Table of crystals of space group Pmn2_1 with their density, bulk modulus, volume per atom and Debye temperature

The following table collects calculated density, bulk modulus, volume per atom and Debye temperature for 11 crystals of space group Pmn2_1. We obtain them with PET-OMat-S in UPET 0.3.1.

| crystal | density (g/cm³) | bulk modulus (GPa) | volume per atom (Å³) | elastic Debye temperature (K) |
|---|---|---|---|---|
| GaBPN | 4.377 | 151.36 | 11.90 | 744 |
| ScTaRu2Si2 | 8.692 | 192.92 | 15.42 | 415 |
| FeMoAs2 | 8.072 | 135.01 | 15.51 | 386 |
| RuSbAs | 8.470 | 127.06 | 19.46 | 369 |
| TiCoGe2 | 7.234 | 133.19 | 14.46 | 332 |
| NiPdGe2 | 8.464 | 121.95 | 15.22 | 304 |
| InNi2Bi | 10.319 | 93.57 | 17.75 | 214 |
| NiCuAgSn | 9.456 | 110.93 | 15.31 | 200 |
| NiPtGe | 12.546 | 151.90 | 14.40 | 197 |
| CuAg2Sn | 9.267 | 81.19 | 17.83 | 183 |
| CuAgAs2Te2 | 5.804 | 46.90 | 27.49 | 174 |

As a rule, the bulk modulus is higher where the Debye temperature is higher. Compare RuSbAs with NiPtGe: the Debye temperature is 369 K for RuSbAs and 197 K for NiPtGe, while the bulk modulus is 127.06 GPa and 151.90 GPa. So the crystal with the higher Debye temperature here has the lower bulk modulus. The mean Debye temperature is 186 K among the 3 crystals that contain copper, compared with 370 K among the others. Of all entries, GaBPN has the highest Debye temperature, at 744 K, and CuAgAs2Te2 the lowest Debye temperature, at 174 K.